## Calculated density of states near the Fermi level and work function of films with (010) faces

For 13 films with (010) faces, the density of states near the Fermi level and work function were calculated with optB88-vdW. The program used was CP2K. The table below shows the results. All structures had first been relaxed with PBE. The properties were then calculated with another method.

```
crystal          crystal structure    film  DOS within 0.2 eV of the Fermi level (states/eV per atom)  work function (eV)
HfPtSi2(010)                Pmc2_1   6.8 Å                                                       0.71               3.664
HfTiSi2(010)                P2_1/m   3.7 Å                                                       0.72               4.362
TiGe2(010)                    Fddd  10.8 Å                                                       0.52               4.675
CaLaCu4Ge4(010)               C2/m   8.4 Å                                                       0.44               4.048
TiTaAl4(010)                  Amm2   7.9 Å                                                       0.52               4.583
ZrTiSi2(010)                Pmc2_1  15.5 Å                                                       0.63               4.043
NiIrSi2(010)                Pmn2_1  10.5 Å                                                       0.59               5.177
Nb3CN2(010)                   Immm   6.6 Å                                                       0.60               3.538
TaNbAsP(010)                  Imm2   5.1 Å                                                       0.96               4.711
TiW(010)                      Cmmm   9.1 Å                                                       1.49               4.803
WMoC(010)                   Pna2_1   9.1 Å                                                       0.60               4.440
TaNbAl6(010)                  C2/m   5.8 Å                                                       0.70               4.660
Ti5Nb(010)                      Cm   5.7 Å                                                       1.67               3.592
```

Knowing the work function of a crystal in this table does not tell us much about its density of states near the Fermi level. Nb3CN2(010) and Ti5Nb(010) have nearly the same work function (3.538 eV and 3.592 eV), but clearly different densities of states near the Fermi level (0.60 states/eV per atom and 1.67 states/eV per atom).